For 13 crystals of the NiAs type, the table gives the lattice parameter a, density and density of states near the Fermi level as calculated with PBEsol in GPAW. Unlike the other columns, the mean atomic mass is taken from the formula.

| crystal | a (Å) | density (g/cm³) | DOS within 0.2 eV of the Fermi level (states/eV per atom) | mean atomic mass (u) |
|---|---|---|---|---|
| NiSb | 3.91 | 8.934 | 0.50 | 90.23 |
| IrSn | 3.97 | 13.510 | 0.40 | 155.47 |
| PdSb | 4.08 | 9.420 | 0.47 | 114.09 |
| RuSi | 3.31 | 7.653 | 0.54 | 64.58 |
| PtB | 3.70 | 15.743 | 0.47 | 102.95 |
| PtPb | 4.29 | 15.322 | 0.47 | 201.14 |
| SiC | 2.86 | 3.965 | 0.11 | 20.05 |
| FeSe | 3.73 | 7.560 | 1.06 | 67.41 |
| LiB | 4.00 | 1.367 | 0.16 | 8.88 |
| PtSi | 3.71 | 11.772 | 0.35 | 111.58 |
| NbC | 3.09 | 7.966 | 0.47 | 52.46 |
| ZnSe | 3.75 | 6.484 | 0.16 | 72.18 |
| PtSb | 4.17 | 12.806 | 0.45 | 158.42 |

Of all entries, PtPb has the largest lattice parameter a (4.29 Å) and SiC the smallest lattice parameter a (2.86 Å). In most cases, a crystal with a larger lattice parameter a also has a higher mean atomic mass. Not all crystals follow this. LiB has a larger lattice parameter a than PtB (4.00 Å against 3.70 Å) but a lower mean atomic mass (8.88 u against 102.95 u). IrSn and LiB have nearly the same lattice parameter a (3.97 Å and 4.00 Å) but clearly different mean atomic mass: 155.47 u against 8.88 u. Averaged over the 3 crystals that contain silicon, the lattice parameter a is 3.29 Å. For the others it is 3.87 Å. Down the group, the lattice parameter a rises step by step: NiSb 3.91 Å, PdSb 4.08 Å, PtSb 4.17 Å.